The values in the following table are the density of states near the Fermi level, distance to the site's neighbours and change in volume per atom of 6 point defects in crystals that contain selenium. I obtained them from rVV10 calculations carried out in VASP.

| crystal | crystal structure | defect | DOS within 0.4 eV of the Fermi level (states/eV per atom) | mean distance to neighbours (Å) | change in volume (%) |
|---|---|---|---|---|---|
| NbWTeSe3 | P3m1 | 25% Bi | 0.4 | 3.0878 | -0.488 |
| VWTe2Se2 | P-6m2 | Sb-doped, cell of 24 atoms | 0.4 | 2.7997 | 0.475 |
| NbWSe4 | P-6m2 | Sb-doped, cell of 24 atoms | 0.3 | 2.7934 | 3.309 |
| TaWSe3S | P3m1 | Sb-doped, cell of 24 atoms | 0.5 | 2.7132 | 4.082 |
| TiMoSe2S2 | P3m1 | As-doped, cell of 24 atoms | 0.4 | 2.5840 | 0.323 |
| NbMoSe4 | Pmma | 25% Fe | 0.4 | 2.4957 | -1.889 |

In this table the change in volume per atom and the distance to the site's neighbours show no clear relation.